The gap between filled and empty levels, distance to the site's neighbours and substitution energy reported here for 11 point defects in crystals that contain fluorine are calculated values. They were obtained with VASP 6.6.1, using r2SCAN.

```
crystal	crystal structure	defect	gap between filled and empty levels (eV)	mean distance to neighbours (Å)	substitution energy (eV)
CsCdF3	cubic perovskite	Mg-doped, cell of 35 atoms	4.4	2.044	-3.90
AgAuF4	I4/mcm	Pb-doped, cell of 24 atoms	0.0	2.515	-2.69
KNiF3	cubic perovskite	Sr-doped, cell of 30 atoms	0.0	2.741	-0.99
CsF	rock salt	Rb-doped, cell of 32 atoms	6.1	2.903	0.03
K2SiF6	Fm-3m	Cs-doped, cell of 36 atoms	8.5	3.015	0.23
KIF4	I4/mcm	Se-doped, cell of 24 atoms	1.4	1.916	0.25
BaZnSbF	P4/nmm	In-doped, cell of 32 atoms	0.0	2.858	0.29
BaF2	fluorite	La-doped, cell of 24 atoms	0.0	2.443	1.38
MnF2	P4_2/mnm	Fe-doped, cell of 24 atoms	1.2	2.083	1.65
Rb2MnF4	I4/mmm	Ni-doped, cell of 28 atoms	2.1	2.033	1.87
AlF3	R-3c	Si-doped, cell of 32 atoms	0.9	1.881	6.81
```

No clear relation between the gap between filled and empty levels and the substitution energy is apparent in this table.